Calculated with MACE-MPA-0 in MACE: maximum zone-centre phonon frequency without LO shift and volume per atom for 16 crystals that contain nickel. Mean atomic mass is taken from the formula alone.

```
crystal      structure  mean atomic mass (u)  max. phonon at Γ, no LO shift (cm⁻¹)  volume per atom (Å³)
HfTa2NiO8           P2                 60.59                                   817                11.807
La2VNiO6        P4/mmm                 48.34                                   631                12.081
Ni3HgC           Pm-3m                 77.74                                   415                11.529
CoNi3Si2        P2_1/m                 48.53                                   375                10.806
Ni2SiGe         P2_1/c                 54.53                                   364                12.890
Al4NiCu         P4/mmm                 38.36                                   361                15.764
ZrHfNiP             Pm                 89.85                                   321                16.359
MnFe2Ni7Pd2       Pmm2                 65.86                                   251                12.127
Co3NiCu4            C2                 61.21                                   248                11.441
CoNi2Pt           C2/m                 92.85                                   238                12.322
Ti4NiCu5        P4/mmm                 56.79                                   238                13.976
YTaNi2Sn2          R3m                104.11                                   236                19.618
Co3NiRu3           R3m                 76.96                                   235                12.503
Fe4NiPtIr2        C2/m                107.70                                   233                13.121
Mn2In8NiCu        P422                 95.89                                   186                20.352
NbNiWMo          F-43m                107.85                                   185                15.192
```

Crystals with a higher maximum zone-centre phonon frequency without LO shift mostly have a lower mean atomic mass, with some exceptions. Compare HfTa2NiO8 and Al4NiCu. HfTa2NiO8 has a higher maximum zone-centre phonon frequency without LO shift (817 cm⁻¹ vs 361 cm⁻¹), but its mean atomic mass is higher: 60.59 u vs 38.36 u.

A further exception is Ni3HgC versus Ti4NiCu5. Despite the higher maximum zone-centre phonon frequency without LO shift of Ni3HgC, 415 cm⁻¹ against 238 cm⁻¹, its mean atomic mass is higher, 77.74 u against 56.79 u. Maximum zone-centre phonon frequency without LO shift is almost the same for Ti4NiCu5 and YTaNi2Sn2, 238 cm⁻¹ and 236 cm⁻¹, while mean atomic mass differs clearly: 56.79 u against 104.11 u.